The maximum gap near the Fermi level and change in volume per atom of the 9 point defects in crystals that contain scandium in the following table are calculated values, obtained with PBE as implemented in VASP.

```
crystal     crystal structure                      defect  max. gap near the Fermi level (eV)  change in volume (%)
Sc3GaN4                    Pm   O-doped, cell of 32 atoms                                1.25                  -0.2
ScNbO4                 Pmc2_1  Ta-doped, cell of 24 atoms                                3.15                   0.0
Sc4InN5                  R-3m                    6.25% Zr                                0.44                   0.2
Sc2AlN3                  P2/m                     4.17% C                                0.21                   0.5
Sc2Al2InN5               R-3m  Ga-doped, cell of 40 atoms                                0.90                   0.6
ScZnInO4                  R3m  Sn-doped, cell of 28 atoms                                1.33                   1.9
ScIn3O6                    R3  La-doped, cell of 30 atoms                                1.94                   2.6
ScAlO3                   Pnma                    4.17% As                                2.19                   5.4
ScGaN2                   R-3m                    7.14% Si                                0.52                   7.5
```

Within this set, knowing the maximum gap near the Fermi level of a crystal says little about its change in volume per atom. Of all the crystals in the table, ScGaN2 with 7.14% Si shows the largest change in volume per atom (7.5 %) and O-doped Sc3GaN4 the smallest (-0.2 %).